# Crystals of three elements: band gap, maximum zone-centre phonon frequency without LO shift and mean nearest-neighbour distance

Here are 15 crystals of three elements with their band gap, maximum zone-centre phonon frequency without LO shift and mean nearest-neighbour distance. The values were calculated with optPBE-vdW, using VASP 6.6.1.

| crystal | band gap (eV) | max. phonon at Γ, no LO shift (cm⁻¹) | mean nearest-neighbour distance (Å) |
|---|---|---|---|
| Pb3Te2Se (P-3m1) | 0.77 | 125.1 | 3.22 |
| La2BiTe (I4_1/amd) | 0.00 | 132.2 | 3.29 |
| InAg2Au (P4/mmm) | 0.00 | 134.5 | 2.96 |
| GeBi2Te4 (R-3m) | 0.69 | 143.0 | 3.08 |
| InAuPd2 (P4/mmm) | 0.00 | 168.1 | 2.88 |
| InCu2Au (P4/mmm) | 0.00 | 171.2 | 2.79 |
| Ga2TeSe2 (R3m) | 0.00 | 217.5 | 2.67 |
| Sn3TeSe5 (R3) | 0.22 | 221.1 | 2.79 |
| ZnSnAs2 (I-42d) | 0.00 | 221.3 | 2.55 |
| AlWS4 (Cmmm) | 0.00 | 422.9 | 2.37 |
| ZnBeTe2 (P3m1) | 1.73 | 438.2 | 2.53 |
| HfNbN2 (P6_3/mmc) | 0.00 | 517.6 | 2.25 |
| SrAgO2 (P4/mmm) | 0.00 | 528.7 | 2.27 |
| ZrHfN2 (P6_3/mmc) | 0.00 | 569.8 | 2.26 |
| SrSiO3 (cubic perovskite) | 2.48 | 595.2 | 2.00 |

As a rough guide, the crystals whose maximum zone-centre phonon frequency without LO shift is higher are mostly the ones whose mean nearest-neighbour distance is smaller. The tendency does not hold for La2BiTe and Pb3Te2Se. Although La2BiTe has a higher maximum zone-centre phonon frequency without LO shift (132.2 cm⁻¹ against 125.1 cm⁻¹), its mean nearest-neighbour distance (3.29 Å) is larger than that of Pb3Te2Se (3.22 Å). The 3 crystals that contain indium have a mean maximum zone-centre phonon frequency without LO shift of 157.9 cm⁻¹, the others one of 344.4 cm⁻¹. Of the crystals in the table, SrSiO3 has the highest maximum zone-centre phonon frequency without LO shift (595.2 cm⁻¹) and Pb3Te2Se the lowest maximum zone-centre phonon frequency without LO shift (125.1 cm⁻¹).